For 12 crystals that contain antimony, I calculated the density of states near the Fermi level, degree of spin polarisation near the Fermi level, maximum atomic spin moment and volume per atom with PBEsol in VASP. The results are in the table below.

| crystal | structure | DOS within 0.2 eV of the Fermi level (states/eV per atom) | degree of spin polarisation (%) | max. spin moment of an atom (μB) | volume per atom (Å³) |
|---|---|---|---|---|---|
| MnNiSb | half-Heusler | 0.2 | 93.5 | 3.62 | 16.4 |
| Mn3Cu2PtSb3 | P3m1 | 0.4 | 12.3 | 3.91 | 18.4 |
| MnIrSb | half-Heusler | 0.4 | 66.4 | 3.20 | 18.3 |
| Mn3Cu3Sb2As | P3m1 | 0.5 | 26.4 | 3.93 | 17.1 |
| Mn2CdCuSb2 | R3m | 0.5 | 23.8 | 3.84 | 20.6 |
| Mn2CdPdSb2 | R3m | 0.5 | 38.9 | 4.06 | 21.4 |
| Cr2SbAs | Pmn2_1 | 0.6 | 12.4 | 2.45 | 16.9 |
| Fe3SbO6 | R3 | 0.7 | 20.7 | 3.56 | 10.7 |
| BaTi2Sb2S | P4/mmm | 0.9 | 25.2 | 0.61 | 23.8 |
| Pt2Re2SnSb | R3m | 1.1 | 0.0 | 1.39 | 19.2 |
| TiFeSb | half-Heusler | 1.2 | 64.8 | 0.98 | 16.9 |
| PrSbTe | P4/nmm | 2.6 | 92.1 | 1.88 | 28.3 |

The density of states near the Fermi level ranges from 0.2 states/eV per atom for MnNiSb to 2.6 states/eV per atom for PrSbTe. Crystals with a larger maximum atomic spin moment tend, on the whole, to have a lower density of states near the Fermi level. This does not hold for Mn2CdPdSb2 and MnNiSb. The maximum atomic spin moment of Mn2CdPdSb2 is larger, at 4.06 μB against 3.62 μB, but its density of states near the Fermi level is higher, at 0.5 states/eV per atom against 0.2 states/eV per atom. The 6 crystals that contain manganese have a mean density of states near the Fermi level of 0.4 states/eV per atom, the others one of 1.2 states/eV per atom.